**Effective hole mass and minimum direct gap for a set of crystals of three elements**

We calculated the effective hole mass and minimum direct gap of 10 crystals of three elements with LDA. The calculations used SIESTA 5.4.2. The table gives the results. The crystal structures were relaxed with PBE beforehand.

```
crystal   structure  hole mass (mₑ)  minimum direct gap (eV)
GaAlSb2          Cm           0.060                      0.3
CoSbS         P2_13           0.532                      0.7
TiSiC2       P6_3mc           0.571                      1.0
Sc3In2N5       C2/m           0.460                      1.3
TiSiO4      P-42_1m           1.846                      1.4
MgZn2O3          Cm           0.689                      1.5
SnSiO4       I4_1md           1.431                      1.9
ScNbO4        P-4m2           1.391                      2.0
AlGa3O6          Cm           3.362                      2.3
YNbO4          P2/c           1.732                      3.6
```

AlGa3O6 has the largest effective hole mass, 3.362 mₑ. GaAlSb2 has the smallest effective hole mass, 0.060 mₑ. Minimum direct gap and effective hole mass mostly rise together. A larger minimum direct gap usually comes with a larger effective hole mass. Compare ScNbO4 with TiSiO4. The minimum direct gap of ScNbO4 is larger, at 2.0 eV against 1.4 eV. But its effective hole mass is smaller, at 1.391 mₑ against 1.846 mₑ. For the 6 crystals that contain oxygen, the effective hole mass averages 1.742 mₑ. The remaining crystals average 0.406 mₑ.